## Crystals that contain selenium: formation energy, volume per atom and density

Calculated here with MACE-MPA-0 in MACE: formation energy, volume per atom and density of 10 crystals that contain selenium, one row per crystal. Unlike the other columns, the mean atomic mass was not obtained from the calculations. It follows from the formula.

<table>
<tr><th>crystal</th><th>structure</th><th>formation energy (eV/atom)</th><th>volume per atom (Å³)</th><th>mean atomic mass (u)</th><th>density (g/cm³)</th></tr>
<tr><td>Na2ZnSe2</td><td>Ibam</td><td>−0.95</td><td>24.5</td><td>53.9</td><td>3.647</td></tr>
<tr><td>ScInGeSe4</td><td>I-4m2</td><td>−0.76</td><td>24.7</td><td>78.3</td><td>5.262</td></tr>
<tr><td>HfTi3Se8</td><td>Cmmm</td><td>−0.78</td><td>21.2</td><td>79.5</td><td>6.238</td></tr>
<tr><td>AlInAg2Se4</td><td>Aem2</td><td>−0.50</td><td>27.4</td><td>84.2</td><td>5.106</td></tr>
<tr><td>ScGe2Sb3Se8</td><td>C222</td><td>−0.40</td><td>26.0</td><td>84.8</td><td>5.420</td></tr>
<tr><td>GaInSe2</td><td>I4/mcm</td><td>−0.51</td><td>27.2</td><td>85.6</td><td>5.228</td></tr>
<tr><td>Zn2Pb3SeS4</td><td>R3m</td><td>−0.56</td><td>25.9</td><td>96.0</td><td>6.150</td></tr>
<tr><td>TiPbSe3</td><td>P4mm</td><td>−0.75</td><td>28.8</td><td>98.4</td><td>5.670</td></tr>
<tr><td>Cd5Te2Se3</td><td>R-3m</td><td>−0.40</td><td>25.7</td><td>105.4</td><td>6.801</td></tr>
<tr><td>GaAuGeTe3Se</td><td>P1</td><td>−0.22</td><td>30.5</td><td>114.4</td><td>6.221</td></tr>
</table>

As a rule, though with exceptions, the mean atomic mass is higher in crystals whose formation energy is higher. Compared with TiPbSe3, AlInAg2Se4 has a higher formation energy, −0.50 eV/atom against −0.75 eV/atom, and nevertheless a lower mean atomic mass, 84.2 u against 98.4 u. Of all entries, GaAuGeTe3Se comes out with the highest formation energy (−0.22 eV/atom) and Na2ZnSe2 with the lowest formation energy (−0.95 eV/atom).